### Calculated mean nearest-neighbour distance, density and band gap of crystals of space group R32

Calculated values of mean nearest-neighbour distance, density and band gap for 11 crystals of space group R32 follow. Method: r2SCAN. Program: the unnamed code. Mean atomic mass is derived from composition and is not a calculated result.

```
crystal      mean nearest-neighbour distance (Å)  density (g/cm³)  mean atomic mass (u)  band gap (eV)
PtRu5                                       2.66            14.09                 116.7           0.00
BaSr2Pt3Sb3                                 2.91             8.31                 140.3           0.00
NaLiTa2O6                                   2.02             7.19                  48.8           3.52
Zr3TeS2                                     2.70             6.38                  77.6           0.00
GaInTe3                                     2.85             6.21                 113.5           0.00
Zn5CdO6                                     1.99             6.18                  44.6           1.07
LaYAl2O6                                    1.99             5.95                  37.8           5.07
GaInSe3                                     2.62             5.91                  84.3           0.00
BaSc2ZrO6                                   2.06             5.21                  41.4           3.63
GaInS3                                      2.48             4.61                  56.1           0.90
ScAlO3                                      1.95             3.96                  24.0           4.98
```

Of these crystals, PtRu5 has the highest density, at 14.09 g/cm³, and ScAlO3 the lowest density, at 3.96 g/cm³. Mean atomic mass and density tend to rise together: a higher mean atomic mass mostly means a higher density. GaInSe3 is an exception: its mean atomic mass is higher than that of NaLiTa2O6 (84.3 u against 48.8 u), yet its density is lower (5.91 g/cm³ against 7.19 g/cm³). Density is mean atomic mass over volume per atom. For GaInSe3 the volume per atom is 23.7 Å³, for NaLiTa2O6 only 11.3 Å³, so GaInSe3 is less dense despite its heavier atoms. Likewise, the mean atomic mass of GaInS3 is higher than that of LaYAl2O6 (56.1 u against 37.8 u), while its density is lower (4.61 g/cm³ against 5.95 g/cm³). Although its atoms are heavier, GaInS3 is the less dense of the two because they take up more room: 20.2 Å³ per atom against 10.5 Å³ for LaYAl2O6. The density rises at every step down the group: GaInS3 4.61 g/cm³, GaInSe3 5.91 g/cm³, GaInTe3 6.21 g/cm³.